Calculations with r2SCAN+rVV10 in the unnamed code give the basal-plane Drude plasma energy, formation energy and mean nearest-neighbour distance listed below for 8 crystals that contain rhodium.

| crystal | basal-plane Drude plasma energy (eV) | formation energy (eV/atom) | mean nearest-neighbour distance (Å) |
|---|---|---|---|
| RhW (P4/mmm) | 7.5 | -0.1581 | 2.7284 |
| AuRhSn2 (P-3m1) | 7.7 | -0.3505 | 2.7015 |
| AlCuRh2 (P4/mmm) | 4.7 | -0.5561 | 2.5530 |
| AlRh2W (P4/mmm) | 5.4 | -0.6389 | 2.6007 |
| AlRh2Mo (P4/mmm) | 5.4 | -0.6483 | 2.5974 |
| Al3Ni2Rh (P-3m1) | 6.2 | -0.7885 | 2.4998 |
| NbAlRh2 (P4/mmm) | 6.3 | -0.8306 | 2.6164 |
| Al3NiRhRu (P4mm) | 4.7 | -0.8731 | 2.5254 |

In most cases, the crystals with a larger mean nearest-neighbour distance are also those with a higher basal-plane Drude plasma energy. An exception is found in AlCuRh2 and Al3Ni2Rh: although the mean nearest-neighbour distance of AlCuRh2 is larger (2.5530 Å against 2.4998 Å), its basal-plane Drude plasma energy is lower than that of Al3Ni2Rh (4.7 eV against 6.2 eV).